Calculated with TASK in GPAW, the band gaps of 9 crystals that contain bismuth are set out below. The structures used had previously been relaxed with HSE06. Mean atomic masses are taken from the formulae and do not come from the calculations.

```
crystal     structure  mean atomic mass (u)  band gap (eV)
Ba2TaBiO6         R-3                  76.1          3.451
BiVO4        I4_1/amd                  54.0          3.228
NbBiO4           P2/c                  61.0          2.928
Cs2AgBiBr6      Fm-3m                 106.2          2.356
Ba4BiPO          I4mm                 115.0          1.635
Ba4BiPS          I4mm                 117.3          1.604
Ba4BiPSe         I4mm                 124.0          1.520
CuBiS2          I-42d                  84.2          0.969
Ge2Bi2Te5          Cm                 133.5          0.442
```

Where the mean atomic mass is higher, the band gap is generally smaller. Ba4BiPO is an exception: its mean atomic mass is higher than that of CuBiS2 (115.0 u against 84.2 u), yet its band gap is larger (1.635 eV against 0.969 eV). The series Ba4BiPO 1.635 eV, Ba4BiPS 1.604 eV, Ba4BiPSe 1.520 eV, in which one element moves down its group, shows a band gap that falls at every step.